### Films with (001) faces: work function, mean nearest-neighbour distance and density of states near the Fermi level

Here are 11 films with (001) faces with their work function, mean nearest-neighbour distance and density of states near the Fermi level. These values come from PBEsol calculations run in VASP 6.6.1.

| crystal | crystal structure | film | work function (eV) | mean nearest-neighbour distance (Å) | DOS within 0.2 eV of the Fermi level (states/eV per atom) |
|---|---|---|---|---|---|
| Sr2VO4(001) | I4/mmm | 12.6 Å | 1.85 | 2.1009 | 0.36 |
| ZrSi2(001) | Cmcm | 5.5 Å | 4.34 | 2.5303 | 0.48 |
| Co2IrRuSi4(001) | – | 9 Å, Ir at the surface | 4.75 | 2.3326 | 0.58 |
| TaW6(001) | C2/m | 14.0 Å | 4.15 | 2.6730 | 0.58 |
| PaC2(001) | – | 9 Å, C at the surface | 4.51 | 1.6764 | 0.77 |
| Ta2Nb2Mo2C3(001) | C2/m | 7.0 Å | 4.65 | 2.1266 | 0.82 |
| TiSi(001) | Pnma | 9.9 Å | 4.14 | 2.4492 | 0.84 |
| HfTiNi2(001) | – | 8 Å, Ti at the surface | 4.18 | 2.4473 | 1.09 |
| CoPt(001) | – | 9 Å, Pt at the surface | 5.35 | 2.5287 | 1.24 |
| CoRu3(001) | C2/m | 13.7 Å | 4.95 | 2.5425 | 1.27 |
| VPt2(001) | Immm | 4.2 Å | 5.58 | 2.6976 | 1.89 |

As a rough rule, crystals with a larger work function here also tend to have a higher density of states near the Fermi level, though not in every case. Co2IrRuSi4(001) and HfTiNi2(001) go against the trend. The work function is larger for Co2IrRuSi4(001) (4.75 eV versus 4.18 eV), but the density of states near the Fermi level of Co2IrRuSi4(001) (0.58 states/eV per atom) is lower than that of HfTiNi2(001) (1.09 states/eV per atom). The 3 crystals that contain cobalt have a mean work function of 5.02 eV, and the rest have a mean of 4.17 eV. If you sort by work function, VPt2(001) comes out on top with 5.58 eV and Sr2VO4(001) at the bottom with 1.85 eV.